Computed outward shift of the neighbours and defect formation energy of selected point defects in crystals that contain nitrogen

The table below lists the outward shift of the neighbours and defect formation energy of 15 point defects in crystals that contain nitrogen, as calculated with PET-MAD-S 1.6 in UPET.

| crystal | crystal structure | defect | mean outward shift of neighbours (Å) | defect formation energy (eV) |
|---|---|---|---|---|
| Ti3InN4 | Pm-3m | Ti-on-In antisite, cell of 32 atoms | -0.06 | -6.09 |
| TaW2N3 | P-6m2 | W vacancy, cell of 23 atoms | 0.07 | -2.55 |
| Sc4C3N | Pm-3m | C vacancy, cell of 31 atoms | 0.12 | -1.92 |
| WMoN2 | P-6m2 | W-on-Mo antisite, cell of 32 atoms | -0.02 | 0.54 |
| TiTaNbN3 | Pmm2 | Ta-on-Ti antisite, cell of 24 atoms | 0.00 | 0.80 |
| Ti3CN2 | Immm | C vacancy, cell of 29 atoms | 0.08 | 1.09 |
| Hf4BN3 | Pm-3m | B vacancy, cell of 31 atoms | 0.03 | 1.12 |
| TaWN2 | P3m1 | N vacancy (next to 4 W), +0.8% biaxial strain in the (0001) plane, cell of 31 atoms | -0.18 | 1.23 |
| AlGaAsN | P3m1 | As vacancy (next to 3 Al and 1 Ga), cell of 31 atoms | -0.12 | 1.54 |
| Ga4P3N | P-43m | P-on-Ga antisite, cell of 32 atoms | 0.51 | 1.61 |
| B5As2N3 | R3m | N vacancy (site 3 of 3), cell of 39 atoms | -1.53 | 2.26 |
| HfTi4N5 | R-3m | N vacancy (site 2 of 3), cell of 39 atoms | 0.06 | 2.73 |
| ZrTiN | Cmmm | Ti vacancy, cell of 23 atoms | 0.14 | 3.08 |
| ZrHfTiN3 | P3m1 | N vacancy (next to 3 Hf and 3 Zr), cell of 23 atoms | 0.00 | 3.21 |
| HfWN2 | P-6 | Hf vacancy (3-fold site), cell of 35 atoms | 0.09 | 4.53 |

The outward shift of the neighbours ranges from -1.53 Å for the N vacancy in B5As2N3 to 0.51 Å for the P-on-Ga antisite in Ga4P3N. The values of the outward shift of the neighbours and of the defect formation energy appear largely unrelated in the present selection.